### Exercise: gap between filled and empty levels, distance to the site's neighbours, maximum atomic spin moment and change in volume per atom for a set of point defects in crystals that contain tantalum

Consider the following 8 point defects in crystals that contain tantalum. Their gap between filled and empty levels, distance to the site's neighbours, maximum atomic spin moment and change in volume per atom were calculated using VASP at the r2SCAN level, and the results are given in the table.

| crystal | crystal structure | defect | gap between filled and empty levels (eV) | mean distance to neighbours (Å) | max. spin moment of an atom (μB) | change in volume (%) |
|---|---|---|---|---|---|---|
| YTaO4 | C2/c | Mg-doped, cell of 24 atoms | 0.00 | 2.3569 | 0.156 | -1.78 |
| TaAlO4 | Cmmm | Si-doped, cell of 24 atoms | 0.48 | 1.8086 | 0.347 | -1.72 |
| K3TaO8 | I-42m | Sr-doped, cell of 24 atoms | 0.00 | 2.5278 | 0.122 | -0.91 |
| Ta2O5 | Cmmm | Pd-doped, cell of 28 atoms | 0.00 | 1.9657 | 0.260 | -0.59 |
| LuYTa2O8 | C2 | 6.25% F | 0.62 | 2.0974 | 0.638 | 0.40 |
| LiTaO3 | R3c | Zn-doped, cell of 40 atoms | 0.52 | 2.0642 | 0.701 | 0.54 |
| K2TaSbO6 | P4/mmm | 8.33% N | 0.00 | 2.0140 | 0.551 | 1.29 |
| CaTaAlO5 | C2/c | Hg-doped, cell of 32 atoms | 0.40 | 2.1398 | 0.264 | 3.71 |

The gap between filled and empty levels and the maximum atomic spin moment broadly rise together: the crystals with a larger gap between filled and empty levels are, for the most part, those with a larger maximum atomic spin moment. Compare Hg-doped CaTaAlO5 with K2TaSbO6 with 8.33% N. The gap between filled and empty levels of Hg-doped CaTaAlO5 is larger (0.40 eV against 0.00 eV), while its maximum atomic spin moment is smaller (0.264 μB against 0.551 μB).